### Volume per atom and formation energy: results for crystals that contain tin

We ran r2SCAN+rVV10 calculations in the unnamed plane-wave code for 17 crystals that contain tin. The table shows the resulting volume per atom and formation energy. The column with mean atomic mass needs no calculation. The formula fixes it.

| crystal | mean atomic mass (u) | volume per atom (Å³) | formation energy (eV/atom) |
|---|---|---|---|
| MoSnS4 (P2/m) | 57.15 | 20.9 | −0.581 |
| SnS (Pnma) | 75.38 | 24.6 | −0.581 |
| InPd4Sn2Sb (I4/mmm) | 112.46 | 20.4 | −0.247 |
| HgSnPb4Te6 (P-3m1) | 159.47 | 32.6 | −0.372 |
| Si3GeSnC3 (P3m1) | 38.95 | 14.0 | 0.348 |
| GaCu2Ag4Sn (Amm2) | 93.38 | 16.1 | 0.065 |
| HfGeSn2O8 (Pmm2) | 51.38 | 10.9 | −2.179 |
| CdSnS2 (P4mm) | 73.81 | 24.4 | −0.412 |
| TaSnSe4 (P2/m) | 102.59 | 25.1 | −0.646 |
| MoSnSeS3 (Pm) | 64.97 | 22.0 | −0.441 |
| Sn2Pb2TeSe2S (P4/mmm) | 121.18 | 28.6 | −0.492 |
| GaAg6Sn (P-6m2) | 104.46 | 17.6 | 0.016 |
| SnPb5Se2S4 (Cmmm) | 120.07 | 26.8 | −0.662 |
| CuSn2 (fluorite) | 100.32 | 21.8 | 0.066 |
| SiSnSb2 (R3m) | 97.58 | 35.3 | 0.239 |
| Sr2NbSnO6 (P4/mmm) | 48.29 | 13.3 | −2.808 |
| NiCuAgSn (Pmmm) | 87.20 | 14.7 | 0.053 |

The formation energy is highest for Si3GeSnC3, with 0.348 eV/atom, and lowest for Sr2NbSnO6, with −2.808 eV/atom. In this set, the formation energy does not follow the mean atomic mass in any clear way.